The band gap and volume per atom of 7 crystals of space group Pmm2 that contain oxygen are tabulated below. I obtained them from calculations with r2SCAN, carried out in the unnamed code.

```json
[
  {"crystal": "ZrPbBi2O6", "band gap (eV)": 1.349, "volume per atom (Å³)": 17.54},
  {"crystal": "HfPbBi2O6", "band gap (eV)": 1.296, "volume per atom (Å³)": 17.32},
  {"crystal": "TiPbBi2O6", "band gap (eV)": 1.898, "volume per atom (Å³)": 17.13},
  {"crystal": "NbPb2SbO6", "band gap (eV)": 0.000, "volume per atom (Å³)": 16.61},
  {"crystal": "ZrTiPb2O6", "band gap (eV)": 2.702, "volume per atom (Å³)": 13.84},
  {"crystal": "Ba2HfTiO6", "band gap (eV)": 2.838, "volume per atom (Å³)": 13.83},
  {"crystal": "CrW3O12", "band gap (eV)": 0.000, "volume per atom (Å³)": 13.56}
]
```

I see no clear relation between volume per atom and band gap in this table. Averaged over the 3 crystals that contain titanium, the band gap is 2.479 eV, against 0.661 eV for the rest. Along the series TiPbBi2O6 1.898 eV, ZrPbBi2O6 1.349 eV, HfPbBi2O6 1.296 eV, only one element changes, moving down its group, and the band gap falls at every step.